Calculations with revPBE in GPAW give the densities of states near the Fermi level shown here. The set holds 10 crystals of space group P-6m2. Each crystal structure was first relaxed with PBEsol, then used in these calculations. Mean atomic mass needs no calculation. The formula alone gives it.

```
crystal     DOS within 0.2 eV of the Fermi level (states/eV per atom)  mean atomic mass (u)
Fe3Pd                                                           1.229                  68.5
Li2NF                                                           0.105                  11.7
Ni3Pd                                                           2.002                  70.6
Co3Pd                                                           0.959                  70.8
MnMo3P4                                                         0.488                  58.3
BaSrZr2Te6                                                      0.420                 117.3
In6AgHg                                                         0.396                 124.7
Al3Rh                                                           0.485                  46.0
Al3Co                                                           0.592                  35.0
W4MoN5                                                          0.562                  90.1
```

In this table, density of states near the Fermi level and mean atomic mass show no clear relation. At the top of the range is Ni3Pd, with the highest density of states near the Fermi level: 2.002 states/eV per atom. At the bottom is Li2NF, with 0.105 states/eV per atom. Group the crystals by whether they contain palladium. There are 3 that do, with a mean density of states near the Fermi level of 1.397 states/eV per atom. The others have a mean of 0.435 states/eV per atom.